Values: band gaps of 16 crystals of three elements, obtained from r2SCAN calculations run in VASP. Unlike the other columns, the mean atomic mass is fixed by the formula.

```
crystal           mean atomic mass (u)  band gap (eV)
GeSb4Te7 (P-3m1)                 121.1            0.6
Ag5Sn2Sb3 (P1)                   114.2            0.0
Sn2TeSe (P4/mmm)                 111.0            0.2
LaPd3P (I-43m)                    97.8            0.0
CsPdSe3 (I4/mmm)                  95.2            0.0
BeGeSb2 (P3m1)                    81.3            0.0
AlBSb2 (R3m)                      70.3            0.0
YbZn2F2 (P-3m1)                   68.4            0.0
Ti2TeS (P-6m2)                    63.8            0.0
BaTiO3 (Amm2)                     46.6            2.5
BaTiO3 (P4mm)                     46.6            2.2
Ca3AsP (Pm-3m)                    45.2            0.7
KScS2 (P4/mmm)                    37.0            0.3
Na3SbO3 (I-43m)                   34.1            3.4
Sc2Ge2O7 (Fd-3m)                  31.6            4.3
Na2SO4 (Cmcm)                     20.3            6.1
```

The 5 crystals that contain oxygen have a mean band gap of 3.7 eV, the others one of 0.2 eV. In most pairs of crystals, the one with the larger band gap has the lower mean atomic mass. GeSb4Te7 goes against this: its band gap is larger than that of AlBSb2 (0.6 eV against 0.0 eV), yet its mean atomic mass is higher (121.1 u against 70.3 u).